Crystals of two elements: maximum zone-centre phonon frequency without LO shift, Debye temperature, elastic constant C33 and elastic constant C13

Let's look at 11 crystals of two elements. We use UPET with PET-OMat-S to calculate their maximum zone-centre phonon frequency without LO shift, Debye temperature, elastic constant C33 and elastic constant C13, and the table sums them up.

```
crystal           max. phonon at Γ, no LO shift (cm⁻¹)  elastic Debye temperature (K)  C33 (GPa)  C13 (GPa)
NiRu (P4/mmm)                                   230.86                          456.5     317.70        200
MnCo3 (R-3m)                                    292.19                          402.2     248.59         72
Hf7V (P-6m2)                                    221.26                          232.8     202.83         73
NiW (P4/mmm)                                    217.59                          343.2     323.06        186
Nb3W5 (R32)                                     269.67                          286.7     295.01        201
Si9Sn (R3m)                                     494.40                          504.8     168.76         36
CoCu3 (P6_3/mmc)                                264.43                          363.0     266.36         94
Cu4Pd (I4/m)                                    218.23                          320.1     180.47        133
AgAu4 (R-3m)                                    147.28                          104.1     147.26        112
CoCu2 (P-3m1)                                   243.52                          389.3     274.23         86
Nb7Ru (I4/mmm)                                  237.27                          271.7     279.87        142
```

- The table shows a clear tendency. Crystals whose elastic constant C13 is higher mostly have an elastic constant C33 that is higher too.
- Not every pair follows it. AgAu4 has an elastic constant C13 of 112 GPa and MnCo3 one of 72 GPa, but the elastic constant C33 of AgAu4 is 147.26 GPa, which is lower than the 248.59 GPa of MnCo3.
- Cu4Pd and CoCu2 break the pattern too: Cu4Pd has the higher elastic constant C13 (133 GPa against 86 GPa), yet its elastic constant C33 is lower, 180.47 GPa against 274.23 GPa.
- Of all these crystals, Si9Sn shows the lowest elastic constant C13 at 36 GPa, while Nb3W5 reaches 201 GPa, the highest elastic constant C13 here.